Density and minimum optical phonon frequency of crystals of space group P4/mmm

We calculated density and minimum optical phonon frequency for 11 crystals of space group P4/mmm. All values come from PBEsol calculations carried out in GPAW.

| crystal | density (g/cm³) | min. optical phonon at Γ (cm⁻¹) |
|---|---|---|
| CoNi | 9.33 | 207.1 |
| NaP | 2.62 | 175.6 |
| LaSc | 5.33 | 158.2 |
| AlCo2W | 11.38 | 156.7 |
| Ti2RuMo | 8.27 | 147.2 |
| TaGa | 12.84 | 127.1 |
| NaBi | 6.93 | 101.3 |
| TiTaGe2 | 9.77 | 99.6 |
| Ti5Cu3 | 6.11 | 85.1 |
| Rb4HCl3 | 2.80 | 27.7 |
| Cs3I2Br | 4.68 | 26.8 |

Among these crystals, TaGa has the highest density, 12.84 g/cm³, and NaP has the lowest, 2.62 g/cm³. No clear connection between density and minimum optical phonon frequency can be seen among these crystals.